# Calculated formation energy and volume per atom of crystals that contain arsenic

Listed here are formation energy and volume per atom for 8 crystals that contain arsenic. The values were obtained from calculations with MACE-MPA-0 in MACE 0.3.16.

```
crystal,structure,formation energy (eV/atom),volume per atom (Å³)
Ga4Sb3As,Amm2,-0.187,28.34
AlGaSbAs,Pmm2,-0.266,26.54
Ga3SbAs2,P3m1,-0.257,25.71
Ga3In3As4P2,C222,-0.287,25.69
Al2In3As2P3,R3m,-0.327,25.19
Mg3Pd3As4,P-43m,-0.317,21.55
Y4AsClO4,P2/m,-3.072,17.62
Ta3Nb3As4C2,P-3m1,-0.294,15.51
```

In general, the formation energy is higher where the volume per atom is larger. One exception is given by Al2In3As2P3 and Ta3Nb3As4C2, with values of volume per atom of 25.19 Å³ and 15.51 Å³ and values of formation energy of -0.327 eV/atom and -0.294 eV/atom. Here the crystal with the larger volume per atom, Al2In3As2P3, has the lower formation energy. The formation energy ranges from -3.072 eV/atom for Y4AsClO4 to -0.187 eV/atom for Ga4Sb3As.